For 17 crystals that contain copper, we calculated the mean nearest-neighbour distance and density with MACE-MPA-0 in MACE 0.3.16, and the results are listed in the table. The mean atomic mass in the table is not a calculated result. It follows directly from the chemical formula.

| crystal | mean nearest-neighbour distance (Å) | density (g/cm³) | mean atomic mass (u) |
|---|---|---|---|
| InCu2BiO4 (P2/m) | 1.9491 | 6.8 | 64.4 |
| Fe2CoCuB4 (Imm2) | 1.9531 | 7.3 | 34.7 |
| Sc2CuPbO6 (P-6m2) | 2.0455 | 5.9 | 45.7 |
| GaCd4CuO6 (P2/m) | 2.1099 | 7.3 | 56.6 |
| Cu2HgGeS4 (I-42m) | 2.3311 | 5.3 | 66.1 |
| Co2CuP2I2 (F-43m) | 2.3482 | 5.6 | 71.0 |
| CoCu2PbSe4 (I-42m) | 2.4181 | 6.2 | 88.6 |
| NiCu3 (Pmmm) | 2.5316 | 8.8 | 62.3 |
| Al2CuPt2Ir (P-4m2) | 2.5489 | 11.2 | 116.6 |
| NiCu7 (Cmmm) | 2.5517 | 8.8 | 62.9 |
| NiCu2Pt (I4/mmm) | 2.6121 | 12.4 | 95.2 |
| Al2Cu3Ag3 (R-3m) | 2.6162 | 7.9 | 71.0 |
| Cu3Ge (I4/mmm) | 2.6280 | 8.5 | 65.8 |
| Cu3Au (Cu3Au type) | 2.6792 | 11.8 | 96.9 |
| InCu (P4/nmm) | 2.6940 | 8.1 | 89.2 |
| La2Al4Cu3Ag3 (Amm2) | 2.7154 | 6.6 | 75.0 |
| Cu2Ag3Au3 (P-4m2) | 2.8561 | 13.0 | 130.2 |

The largest mean nearest-neighbour distance in the table belongs to Cu2Ag3Au3, at 2.8561 Å, and the smallest to InCu2BiO4, at 1.9491 Å. A higher mean atomic mass usually goes with a larger mean nearest-neighbour distance in this table. This is a tendency, and it has exceptions. CoCu2PbSe4 and Cu3Ge run against this: CoCu2PbSe4 has the higher mean atomic mass (88.6 u against 65.8 u), yet its mean nearest-neighbour distance is smaller (2.4181 Å against 2.6280 Å).